**Formation energy, density of states near the Fermi level and maximum zone-centre phonon frequency without LO shift: values for crystals of space group P4/mmm**

This table collects calculated formation energy, density of states near the Fermi level and maximum zone-centre phonon frequency without LO shift for 16 crystals of space group P4/mmm. All values come from HSE06 calculations carried out in the unnamed plane-wave code.

| crystal | formation energy (eV/atom) | DOS within 0.2 eV of the Fermi level (states/eV per atom) | max. phonon at Γ, no LO shift (cm⁻¹) |
|---|---|---|---|
| Cu5Ag | 0.05 | 0.233 | 226 |
| Ti2CuW | 0.00 | 0.744 | 299 |
| Ti2TaMo3 | -0.01 | 1.164 | 256 |
| V5Mo3 | -0.10 | 0.892 | 318 |
| InCu2Au | -0.12 | 0.218 | 179 |
| Nb5Mo3 | -0.12 | 0.660 | 260 |
| TiAl5Cu | -0.23 | 0.449 | 344 |
| Ti2NiMo | -0.24 | 0.666 | 320 |
| AuPdSn4 | -0.25 | 0.359 | 159 |
| Al3NiCu2 | -0.39 | 0.156 | 366 |
| La2CuPd | -0.51 | 0.818 | 117 |
| TiAlPt2 | -1.10 | 0.349 | 364 |
| KSrTi2O6 | -2.72 | 0.363 | 739 |
| BaNaTa2O6 | -2.84 | 0.149 | 770 |
| KSrZr2O6 | -2.87 | 0.448 | 760 |
| KSrHf2O6 | -2.91 | 0.451 | 777 |

The maximum zone-centre phonon frequency without LO shift is highest for KSrHf2O6 and lowest for La2CuPd, the two values being 777 cm⁻¹ and 117 cm⁻¹. There is a general tendency for the formation energy to be lower in crystals with a higher maximum zone-centre phonon frequency without LO shift. Compared with La2CuPd, V5Mo3 has the higher maximum zone-centre phonon frequency without LO shift (318 cm⁻¹ against 117 cm⁻¹) and yet the higher formation energy (-0.10 eV/atom against -0.51 eV/atom). The maximum zone-centre phonon frequency without LO shift increases steadily along the series KSrTi2O6 739 cm⁻¹, KSrZr2O6 760 cm⁻¹, KSrHf2O6 777 cm⁻¹, in which one element is replaced by the next below it in its group.